**Volume per atom and elastic constant C33 of crystals that contain scandium, calculated values**

For this sheet I ran MACE-MPA-0 calculations in MACE 0.3.16 on 15 crystals that contain scandium. The table gives the resulting volume per atom and elastic constant C33.

| crystal | volume per atom (Å³) | C33 (GPa) |
|---|---|---|
| Sc5Al2N7 (R-3m) | 10.64 | 471.35 |
| YSc3B8 (P6/mmm) | 10.47 | 378.19 |
| Sc2AlN3 (I4/mmm) | 10.70 | 365.40 |
| ScAlO3 (R-3c) | 9.65 | 287.55 |
| ScInAg2O4 (P-3m1) | 14.86 | 282.21 |
| ScInO3 (R3c) | 12.62 | 234.15 |
| LuYSc2O6 (R3) | 13.10 | 215.59 |
| ScIn3Cd2O8 (R-3m) | 14.21 | 204.34 |
| ScNbO4 (I4_1/a) | 11.37 | 184.32 |
| ScAsO4 (I4_1/a) | 10.81 | 180.67 |
| Sc2PtIr (P4/mmm) | 17.32 | 178.59 |
| LaSc3O6 (R3) | 13.00 | 167.49 |
| Sc2SeO2 (I4/mmm) | 14.90 | 144.84 |
| Sc2AlInN4 (P-4m2) | 13.79 | 135.75 |
| Sc4GaIn (P-6m2) | 22.08 | 129.72 |

- Crystals with a larger volume per atom mostly have a lower elastic constant C33.
- The tendency does not hold for ScInAg2O4 and ScAsO4: although the volume per atom of ScInAg2O4 (14.86 Å³) is larger than that of ScAsO4 (10.81 Å³), the elastic constant C33 of ScInAg2O4 (282.21 GPa) is higher than that of ScAsO4 (180.67 GPa).
- The volume per atom is largest for Sc4GaIn, with 22.08 Å³, and smallest for ScAlO3, with 9.65 Å³.